The table below lists the maximum atomic spin moment and density of states near the Fermi level of 6 point defects in crystals that contain platinum, all calculated with LDA in SIESTA. Before these calculations, the structures were relaxed with a different method, PBE.

```
crystal    crystal structure                                           defect  max. spin moment of an atom (μB)  DOS within 0.4 eV of the Fermi level (states/eV per atom)
Fe2NiPt                 Cmmm                                           25% Co                              2.72                                                      0.903
Cu3Pt2Ir                P3m1                                           25% Ga                              0.00                                                      0.766
PtTeSe                 P-3m1                       Fe-doped, cell of 24 atoms                              1.25                                                      0.450
PtRhO4                  Cmmm                       Fe-doped, cell of 24 atoms                              1.35                                                      0.628
Co3Ni2Pt2             I4/mmm                                           25% Ag                              1.72                                                      1.362
FeCoNiPt                Pmmm  12.5% Au, −1% biaxial strain in the (001) plane                              2.89                                                      0.911
```

Of all the crystals in the table, Co3Ni2Pt2 with 25% Ag has the highest density of states near the Fermi level, 1.362 states/eV per atom, and Fe-doped PtTeSe the lowest, 0.450 states/eV per atom. There is a tendency for the density of states near the Fermi level and the maximum atomic spin moment to rise together: crystals with a higher density of states near the Fermi level usually have a larger maximum atomic spin moment. Cu3Pt2Ir with 25% Ga and Fe-doped PtTeSe go against this. Although Cu3Pt2Ir with 25% Ga has the higher density of states near the Fermi level of the two (0.766 states/eV per atom and 0.450 states/eV per atom), its maximum atomic spin moment of 0.00 μB is smaller than the 1.25 μB of Fe-doped PtTeSe. Splitting the table in two, we find a mean density of states near the Fermi level of 1.059 states/eV per atom for the 3 crystals that contain nickel and of 0.615 states/eV per atom for the rest.